### A table of density of states near the Fermi level, change in volume per atom and substitution energy for point defects in crystals that contain nitrogen

The table below lists the density of states near the Fermi level, change in volume per atom and substitution energy of 14 point defects in crystals that contain nitrogen. All values were calculated with r2SCAN in the unnamed code.

```
crystal     crystal structure                      defect  DOS within 0.4 eV of the Fermi level (states/eV per atom)  change in volume (%)  substitution energy (eV)
NbMo2CN2                 P3m1   P-doped, cell of 24 atoms                                                      0.335                 3.473                      1.19
Zr3C2N                  P-31m   S-doped, cell of 36 atoms                                                      0.314                 2.165                     -1.12
Nb4WCN4                  P3m1   P-doped, cell of 40 atoms                                                      0.186                 2.108                      0.86
TiMo7N8                  P3m1   F-doped, cell of 32 atoms                                                      0.385                 1.644                     -0.44
Ti2AlN               P6_3/mmc  Nb-doped, cell of 32 atoms                                                      0.414                 0.446                      0.86
WN                    WC type  Zn-doped, cell of 36 atoms                                                      0.430                 0.049                     -1.03
HfNbCN                    R3m  Ta-doped, cell of 28 atoms                                                      0.296                -0.066                     -0.05
Hf2Ti2NbN5                R3m   W-doped, cell of 40 atoms                                                      0.376                -0.324                      2.36
Sc6In2CN                Fm-3m  Ga-doped, cell of 40 atoms                                                      0.318                -0.673                      0.05
HfTi3C2N2                  Pm   V-doped, cell of 32 atoms                                                      0.317                -0.675                      1.36
TiNb2N3                  Cmcm   V-doped, cell of 24 atoms                                                      0.348                -0.712                      1.31
Hf5N4                    R-3m  Ti-doped, cell of 36 atoms                                                      0.421                -0.824                     -0.05
TaN                   WC type   V-doped, cell of 36 atoms                                                      0.045                -0.989                      0.20
Sc3InN                  Pm-3m  Ge-doped, cell of 35 atoms                                                      0.471                -1.067                     -0.09
```

Among these crystals, the density of states near the Fermi level is highest for Ge-doped Sc3InN, where it reaches 0.471 states/eV per atom. It is lowest for V-doped TaN, at 0.045 states/eV per atom. It is natural to ask whether the substitution energy and the density of states near the Fermi level are linked. For the crystals in this table, there is no clear sign that they are. The defects here are neutral, and their energies are given for atoms exchanged with the pure elements.